This brief covers 11 sheets that contain zirconium. The density of states near the Fermi level and layer spacing in the table come from my PBE+D3(BJ) calculations in GPAW.

```
crystal,form,DOS within 0.2 eV of the Fermi level (states/eV per atom),layer spacing (Å)
ZrTiP2Cl2,2 layers,0.147,7.285
ZrPtTe2Se2,2 layers,0.173,5.927
ZrHfTe2S2,2 layers,0.200,6.252
ZrHfTe2Se2,3 layers,0.207,6.368
ZrHfAs2Br2,2 layers,0.240,6.283
ZrTeSe,"turned 180°, Se over Te",0.241,6.982
ZrTe2,"parallel, Te over a deeper Te",0.320,6.588
SrZrTe6,2 layers,0.357,12.655
ZrPbPBr,2 layers,0.427,9.103
ZrMoTe2Se2,2 layers,0.479,7.097
ZrVSe2S2,2 layers,0.484,5.808
```

Of all entries, SrZrTe6 shows the largest layer spacing, 12.655 Å. At the other end is ZrVSe2S2, with 5.808 Å. In this table, the density of states near the Fermi level and the layer spacing show no clear relation.